The table lists minimum direct gap and effective electron mass for 11 crystals that contain lead, calculated with mBJ in VASP. Structures: relaxed with r2SCAN prior to these calculations. The mean atomic mass is not a calculated result. It follows from the formula.

| crystal | mean atomic mass (u) | minimum direct gap (eV) | electron mass (mₑ) |
|---|---|---|---|
| GePbH2O4 (I-42d) | 43.23 | 5.42 | 1.809 |
| HfPbO3 (cubic perovskite) | 86.74 | 3.58 | 0.335 |
| Sc2PbB2S7 (R32) | 45.26 | 3.00 | 2.459 |
| ZrSnPb2O6 (Pmm2) | 72.03 | 3.75 | 0.393 |
| PbS (P6_3/mmc) | 119.63 | 2.14 | 0.350 |
| Mg2PbTe2Se (Imm2) | 98.33 | 2.28 | 0.750 |
| NbPb2BiO6 (Amm2) | 81.23 | 2.57 | 0.760 |
| TaPb2BiO6 (C2/m) | 90.03 | 3.20 | 0.593 |
| ZrSnPb2O6 (Fm-3m) | 72.03 | 3.70 | 0.345 |
| LiPbBO4 (I-4) | 41.28 | 3.13 | 0.861 |
| BaZr2PbO6 (Cm) | 62.30 | 4.54 | 0.783 |

Of the crystals listed, Sc2PbB2S7 has the largest effective electron mass and HfPbO3 the smallest. The table shows a tendency toward a smaller effective electron mass in crystals with a higher mean atomic mass. Compare Mg2PbTe2Se and ZrSnPb2O6 (Fm-3m): mean atomic mass 98.33 u against 72.03 u, effective electron mass 0.750 mₑ against 0.345 mₑ. Here the higher mean atomic mass comes with an effective electron mass that is larger.